The table below lists the band gap and electron affinity of 10 films that contain chlorine, all calculated with r2SCAN in the unnamed code.

```
crystal              crystal structure                     film  band gap (eV)  electron affinity (eV)
Ca2BrCl3(11-20)                  P-6m2                   11.8 Å          4.741                    1.77
CuCl(110)                  zinc blende                   11.2 Å          1.874                    3.69
CdHClO(11-20)                   P6_3mc                    7.3 Å          3.602                    3.84
RbCl(001)                    rock salt                   10.0 Å          5.484                    0.83
Sr3Ge2PbCl12(11-20)                  –   8 Å, Ge at the surface          3.593                    3.09
NaAgCl2(001)                         –  11 Å, Na at the surface          2.385                    2.65
Zn6As3BrCl2(10-10)                P31m                   18.5 Å          0.662                    4.16
KCl(110)                     rock salt                   20.3 Å          5.177                    0.89
Na4MgTe2Cl2(100)                I4/mmm                    5.9 Å          2.710                    2.22
LiCuBrCl(11-20)                   P3m1                    7.8 Å          2.779                    2.62
```

The electron affinity ranges from 0.83 eV for RbCl(001) to 4.16 eV for Zn6As3BrCl2(10-10). Compare the electron affinity with the band gap: where the first is larger, the second is usually smaller. Compare CdHClO(11-20) with NaAgCl2(001). Although CdHClO(11-20) has the larger electron affinity of the two (3.84 eV against 2.65 eV), its band gap of 3.602 eV is larger than the 2.385 eV of NaAgCl2(001).